## Calculated Young's modulus, elastic constant C11 and minimum optical phonon frequency of crystals of space group P-43m

The table below lists the Young's modulus, elastic constant C11 and minimum optical phonon frequency of 19 crystals of space group P-43m, as calculated with MACE-MPA-0 in MACE 0.3.16.

| crystal | Young's modulus (GPa) | C11 (GPa) | min. optical phonon at Γ (cm⁻¹) |
|---|---|---|---|
| Si7Sn | 102.2 | 121.75 | 105.3 |
| MgCu3O4 | 45.0 | 126.23 | 101.8 |
| Y2Mg3P4 | 41.9 | 92.86 | 95.0 |
| Sn5C3 | 85.2 | 129.57 | 89.1 |
| Mg3Ni3P4 | 71.8 | 125.46 | 89.0 |
| Y3ScNi4Sb4 | 143.7 | 184.24 | 88.6 |
| Mg4Cu4AsP3 | 78.2 | 106.41 | 85.0 |
| Sn3P4 | 60.6 | 67.10 | 82.4 |
| Mg3Pd3P4 | 65.1 | 114.76 | 69.3 |
| Y4MgP4O | 82.4 | 84.19 | 65.6 |
| Na3CuCl4 | 13.1 | 26.14 | 60.5 |
| Ga3In5Pd4 | 46.1 | 89.61 | 53.6 |
| Mg3Cu3As4 | 55.6 | 82.80 | 52.3 |
| In7Au4Sn | 45.5 | 78.67 | 49.4 |
| GaIn3Sb4 | 49.8 | 57.87 | 44.0 |
| NbAg3S4 | 28.1 | 47.19 | 42.0 |
| Rb4ZrSe4 | 21.6 | 28.96 | 32.2 |
| Zr3Ge4Sn | 11.2 | 58.53 | 28.9 |
| Na3CuI4 | 8.8 | 18.74 | 25.8 |

On the whole, a higher elastic constant C11 is accompanied by a higher minimum optical phonon frequency, though some exceptions occur. The trend does not hold for Y3ScNi4Sb4 and Si7Sn: although Y3ScNi4Sb4 has the higher elastic constant C11 of the two (184.24 GPa against 121.75 GPa), its minimum optical phonon frequency of 88.6 cm⁻¹ is lower than the 105.3 cm⁻¹ of Si7Sn. A second departure from the trend is seen for Ga3In5Pd4 and Sn3P4. Here the higher elastic constant C11 is held by Ga3In5Pd4, at 89.61 GPa as opposed to 67.10 GPa, whereas its minimum optical phonon frequency of 53.6 cm⁻¹ is lower than the value of 82.4 cm⁻¹ calculated for Sn3P4. At one end of the range lies Si7Sn, whose minimum optical phonon frequency of 105.3 cm⁻¹ is the highest in the table. At the other end lies Na3CuI4, with 25.8 cm⁻¹.